# Formation energy and mean nearest-neighbour distance across crystals that contain titanium

Here we turn to 10 crystals that contain titanium. Their formation energy and mean nearest-neighbour distance, as calculated with PET-MAD-S 1.6 in UPET, are listed in the table that follows.

| crystal | structure | formation energy (eV/atom) | mean nearest-neighbour distance (Å) |
|---|---|---|---|
| TiSi2 | fluorite | 0.0712 | 2.561 |
| Ti3AlC | Pm-3m | −0.7026 | 2.256 |
| ZrTi7Si8 | Pmmm | −0.5271 | 2.624 |
| TiTa | P3m1 | 0.1343 | 2.912 |
| Zr2HfTiN4 | Cmme | −1.9387 | 2.222 |
| Ti4Nb2C3N3 | Pm | −1.3274 | 2.148 |
| Ti3SiC2 | P6_3/mmc | −0.9708 | 2.210 |
| TiAl2Mo | P3m1 | −0.0072 | 2.759 |
| Hf5TiSi4 | P4/m | −0.8485 | 2.590 |
| TiVSi2 | Pmmm | −0.4097 | 2.558 |

- In the table, TiTa has the highest formation energy and Zr2HfTiN4 the lowest, with values of 0.1343 eV/atom and −1.9387 eV/atom respectively.
- On the whole, crystals with a higher formation energy also tend to have a larger mean nearest-neighbour distance, although the trend is not without exceptions.
- Looking closely, TiSi2 and ZrTi7Si8 do not fit the pattern. The formation energy is 0.0712 eV/atom for TiSi2 and −0.5271 eV/atom for ZrTi7Si8, while the mean nearest-neighbour distance is 2.561 Å for TiSi2 and 2.624 Å for ZrTi7Si8, so the mean nearest-neighbour distance of TiSi2 is smaller.
- A further exception appears when we compare TiVSi2 with Hf5TiSi4. Although TiVSi2 has a higher formation energy than Hf5TiSi4, −0.4097 eV/atom as opposed to −0.8485 eV/atom, its mean nearest-neighbour distance is smaller, at 2.558 Å compared with 2.590 Å.